Using GPAW with PBE, we computed the effective electron mass, formation energy and band gap for a set of 14 crystals of space group P4/mmm, listed in the table that follows. The mean atomic mass listed for each crystal is fixed by its formula and is not an outcome of the calculations. Measured band gaps are usually larger than those calculated with PBE.

\begin{tabular}{lrrrr}
\hline
crystal & electron mass (mₑ) & formation energy (eV/atom) & mean atomic mass (u) & band gap (eV) \\
\hline
HfTi2Pb3O9 & 0.76 & -2.311 & 69 & 1.651 \\
NaSnBr2Cl & 0.11 & -1.078 & 67 & 0.466 \\
Cs3Tl2Cl5 & 0.48 & -1.565 & 98 & 3.539 \\
RbTlSn2I6 & 0.09 & -0.799 & 129 & 0.422 \\
Mg2TaAlO6 & 0.33 & -2.455 & 35 & 1.734 \\
Tl2SnPbI6 & 0.13 & -0.616 & 150 & 0.730 \\
CsPbBr2Cl & 0.23 & -1.454 & 107 & 1.760 \\
BaSrTi2O6 & 0.59 & -3.084 & 42 & 1.783 \\
HfTi2Ge3O9 & 0.27 & -1.985 & 42 & 1.026 \\
Ba3Ti2SnO9 & 0.67 & -2.756 & 51 & 1.776 \\
YHF2 & 1.87 & -2.839 & 32 & 4.079 \\
Cs2SnPbCl6 & 0.25 & -1.529 & 80 & 1.415 \\
SrCaTi2O6 & 0.58 & -3.090 & 32 & 1.875 \\
BaZr2PbO6 & 0.90 & -2.864 & 62 & 3.257 \\
\hline
\end{tabular}

At the top of the range, the effective electron mass of YHF2 is largest, at 1.87 mₑ. At the bottom sits RbTlSn2I6, with 0.09 mₑ. Sorting the table by effective electron mass shows that the formation energy mostly goes the other way, so a larger effective electron mass tends to go with a lower formation energy. An exception to this trend shows up with HfTi2Pb3O9 and SrCaTi2O6. Although HfTi2Pb3O9 has the larger effective electron mass of the two (0.76 mₑ against 0.58 mₑ), its formation energy is higher, at -2.311 eV/atom against -3.090 eV/atom.